Table of calculated lattice parameter a and formation energy for crystals of space group R3m

Listed below are the lattice parameter a and formation energy of 14 crystals of space group R3m, as calculated with r2SCAN+rVV10+SOC using the unnamed code. The mean atomic mass depends only on the chemical formula and is therefore not a result of the calculations.

```json
[
  {"crystal": "ReTeS", "mean atomic mass (u)": 115, "a (Å)": 3.2912, "formation energy (eV/atom)": -0.050},
  {"crystal": "GeSb2Te4", "mean atomic mass (u)": 118, "a (Å)": 4.2268, "formation energy (eV/atom)": -0.086},
  {"crystal": "GeBi2Te4", "mean atomic mass (u)": 143, "a (Å)": 4.3037, "formation energy (eV/atom)": -0.128},
  {"crystal": "TiSi8SnC10", "mean atomic mass (u)": 26, "a (Å)": 3.1472, "formation energy (eV/atom)": -0.134},
  {"crystal": "BiSbTe2S", "mean atomic mass (u)": 124, "a (Å)": 4.2104, "formation energy (eV/atom)": -0.172},
  {"crystal": "InSbTe2S", "mean atomic mass (u)": 105, "a (Å)": 4.1799, "formation energy (eV/atom)": -0.265},
  {"crystal": "In2GeTe4", "mean atomic mass (u)": 116, "a (Å)": 4.1991, "formation energy (eV/atom)": -0.284},
  {"crystal": "MoTe2", "mean atomic mass (u)": 117, "a (Å)": 3.5476, "formation energy (eV/atom)": -0.293},
  {"crystal": "InSbTe2Se", "mean atomic mass (u)": 114, "a (Å)": 4.1863, "formation energy (eV/atom)": -0.325},
  {"crystal": "ZnPbTeSe", "mean atomic mass (u)": 120, "a (Å)": 4.2526, "formation energy (eV/atom)": -0.333},
  {"crystal": "InBiTe2Se", "mean atomic mass (u)": 132, "a (Å)": 4.2296, "formation energy (eV/atom)": -0.357},
  {"crystal": "Cd2TeSe", "mean atomic mass (u)": 108, "a (Å)": 4.4612, "formation energy (eV/atom)": -0.593},
  {"crystal": "MoSe2", "mean atomic mass (u)": 85, "a (Å)": 3.3084, "formation energy (eV/atom)": -0.752},
  {"crystal": "Sc2GeTe4", "mean atomic mass (u)": 96, "a (Å)": 4.0823, "formation energy (eV/atom)": -0.985}
]
```

Where the mean atomic mass is higher, the lattice parameter a is mostly larger too. An exception to this trend is BiSbTe2S: its mean atomic mass is higher than that of Cd2TeSe (124 u vs 108 u), yet its lattice parameter a is smaller (4.2104 Å vs 4.4612 Å). Although the mean atomic masses of ReTeS and In2GeTe4 are almost equal, at 115 u and 116 u, their lattice parameters a are clearly different, at 3.2912 Å and 4.1991 Å.